Below are the electron affinity, ionisation energy and minimum direct gap of 17 films with (100) faces. The values are results of HSE06@PBE calculations carried out with GPAW. Structural relaxation had been carried out beforehand with PBEsol.

| crystal | crystal structure | film | electron affinity (eV) | ionisation energy (eV) | minimum direct gap (eV) |
|---|---|---|---|---|---|
| Si3Ge(100) | C2/m | 19.0 Å, H-capped | 3.590 | 4.94 | 1.48 |
| InBAsP(100) | Pmn2_1 | 7.4 Å | 3.782 | 5.55 | 1.90 |
| GaIn2P3(100) | I-4m2 | 6.1 Å | 4.564 | 5.57 | 1.54 |
| Na2CdSnTe4(100) | I-42m | 12.3 Å | 4.467 | 5.85 | 1.38 |
| K2PtH4(100) | I4/mmm | 14.2 Å | 2.233 | 5.88 | 3.74 |
| InAlN2(100) | Pmn2_1 | 6.6 Å | 3.974 | 6.38 | 2.42 |
| MgCdSe2(100) | Pmn2_1 | 8.5 Å | 3.746 | 6.62 | 2.87 |
| LiGaS2(100) | Pmn2_1 | 5.7 Å | 3.633 | 6.89 | 3.36 |
| ZrO2(100) | P4_2/nmc | 7.2 Å | 1.681 | 7.07 | 5.43 |
| MgSiO3(100) | C2/m | 5.2 Å | 2.996 | 7.74 | 4.78 |
| SiGeO4(100) | C2/m | 13.1 Å | 5.687 | 7.80 | 2.28 |
| HfO2(100) | – | 10 Å, O at the surface | 2.434 | 8.41 | 5.98 |
| ZrHfO4(100) | I-4m2 | 4.0 Å | 2.233 | 8.57 | 6.61 |
| MgTaNbO6(100) | P-42_1m | 9.5 Å | 4.345 | 9.22 | 4.87 |
| SnSiO4(100) | P-42_1m | 4.5 Å | 4.856 | 9.33 | 4.48 |
| HfGeO4(100) | Cmmm | 6.5 Å | 5.945 | 9.35 | 3.41 |
| GeO2(100) | Pbcn | 6.5 Å | 6.193 | 9.78 | 3.74 |

- ZrHfO4(100) has the largest minimum direct gap (6.61 eV) and Na2CdSnTe4(100) the smallest (1.38 eV).
- The ionisation energy and the minimum direct gap tend to increase together: crystals with a higher ionisation energy mostly have a larger minimum direct gap.
- The trend is broken by HfGeO4(100) and ZrO2(100). With 9.35 eV, HfGeO4(100) has a higher ionisation energy than ZrO2(100) with 7.07 eV, but the minimum direct gap of HfGeO4(100) (3.41 eV) is smaller than that of ZrO2(100) (5.43 eV).
- The same kind of exception occurs for SiGeO4(100) and K2PtH4(100). Although SiGeO4(100) has the higher ionisation energy of the two (7.80 eV against 5.88 eV), its minimum direct gap is smaller: 2.28 eV against 3.74 eV.